Here are 6 nitrogen interstitials with their gap between filled and empty levels and maximum atomic spin moment. Every value was computed with PBE, and the runs were done in SIESTA. Before these calculations, all structures had been relaxed with r2SCAN.

```json
[
  {"crystal": "Hf3N4", "crystal structure": "I-43d", "defect": "N interstitial, cell of 29 atoms", "gap between filled and empty levels (eV)": 0.000, "max. spin moment of an atom (μB)": 0.2},
  {"crystal": "Al4InN5", "crystal structure": "R-3m", "defect": "N interstitial, cell of 41 atoms", "gap between filled and empty levels (eV)": 0.000, "max. spin moment of an atom (μB)": 0.3},
  {"crystal": "Si5Ge7N16", "crystal structure": "P1", "defect": "N interstitial, cell of 29 atoms", "gap between filled and empty levels (eV)": 0.665, "max. spin moment of an atom (μB)": 0.4},
  {"crystal": "SiGe5N8", "crystal structure": "I-4", "defect": "N interstitial, cell of 29 atoms", "gap between filled and empty levels (eV)": 0.317, "max. spin moment of an atom (μB)": 0.4},
  {"crystal": "Hf2N2O", "crystal structure": "I4/mmm", "defect": "N interstitial, cell of 26 atoms", "gap between filled and empty levels (eV)": 0.750, "max. spin moment of an atom (μB)": 0.6},
  {"crystal": "CrAl3Cd2S8", "crystal structure": "R-3m", "defect": "N interstitial, cell of 29 atoms", "gap between filled and empty levels (eV)": 0.865, "max. spin moment of an atom (μB)": 2.8}
]
```

Sorting the table by gap between filled and empty levels shows that the maximum atomic spin moment mostly increases along with it, in the sense that a larger gap between filled and empty levels tends to go with a larger maximum atomic spin moment.